### Point defects in crystals that contain lead, with calculated gap between filled and empty levels and defect formation energy

The gap between filled and empty levels and defect formation energy listed here for 9 point defects in crystals that contain lead are calculated values. We obtained them with PBEsol in VASP.

| crystal | crystal structure | defect | gap between filled and empty levels (eV) | defect formation energy (eV) |
|---|---|---|---|---|
| Ir2Pb2O7 | Fd-3m | Ir interstitial, cell of 45 atoms | 0.00 | 5.9 |
| SnPbTe2 | P4/nmm | Pb-on-Te antisite (next to 5 Pb and 1 Sn), cell of 32 atoms | 0.00 | 1.9 |
| Pb4SeS3 | R-3m | Se-on-S antisite (site 1 of 2), cell of 32 atoms | 0.15 | 0.1 |
| Pb8Te4Se3S | C2/m | Te vacancy (site 1 of 2), cell of 31 atoms | 0.02 | 2.1 |
| Mg2SnPb3S6 | P3m1 | S interstitial, cell of 37 atoms | 0.00 | 1.1 |
| PbGeO3 | R3c | Ge-on-Pb antisite, cell of 30 atoms | 0.17 | 0.9 |
| Ge4PbO9 | C2 | O vacancy (site 5 of 5), cell of 27 atoms | 2.41 | 3.6 |
| Sn2PbSe2S | P-3m1 | Sn vacancy, cell of 23 atoms | 0.00 | 1.1 |
| PbS | rock salt | Pb interstitial, cell of 33 atoms | 0.00 | 3.2 |

The defect formation energy and the gap between filled and empty levels do not follow each other in any clear way here. On average, the defect formation energy is 3.5 eV for the 3 crystals that contain oxygen, and 1.6 eV for the rest.

Each defect is neutral. Its energy is for atoms taken from or returned to the pure elements.